Summary of band gaps across crystals of space group P3m1

The table lists band gaps for 17 crystals of space group P3m1, calculated with GLLB-SC in GPAW. Before these runs, all structures were relaxed using PBE. Unlike the other columns, the mean atomic mass needs no calculation: the formula fixes it.

| crystal | band gap (eV) | mean atomic mass (u) |
|---|---|---|
| ZnBeO2 | 4.16 | 26.6 |
| YAl2GaN4 | 3.67 | 33.6 |
| AlGa2N3 | 3.59 | 34.7 |
| MgSiN2 | 3.25 | 20.1 |
| ScAlGaN3 | 3.02 | 30.6 |
| Al5InN6 | 2.58 | 27.8 |
| ScInN2 | 2.49 | 46.9 |
| Al2InP3 | 2.39 | 43.6 |
| Al2GaInN4 | 2.27 | 36.8 |
| Na3Li3Sb2 | 2.26 | 41.7 |
| MgCd2SeS2 | 2.24 | 65.4 |
| Pb2TeSe | 2.01 | 155.2 |
| Al2GaAs3 | 1.68 | 58.1 |
| Zn2CdHg3S6 | 0.95 | 86.4 |
| Cd3Te2Se | 0.80 | 111.9 |
| SiSn | 0.73 | 73.4 |
| GaInAsP | 0.55 | 72.6 |

The band gap ranges from 0.55 eV for GaInAsP to 4.16 eV for ZnBeO2. The band gap tends to fall as the mean atomic mass rises, with some exceptions. Not every pair follows this. For Pb2TeSe the mean atomic mass is 155.2 u, for GaInAsP it is 72.6 u, yet the band gap of Pb2TeSe, at 2.01 eV, is larger than the 0.55 eV of GaInAsP.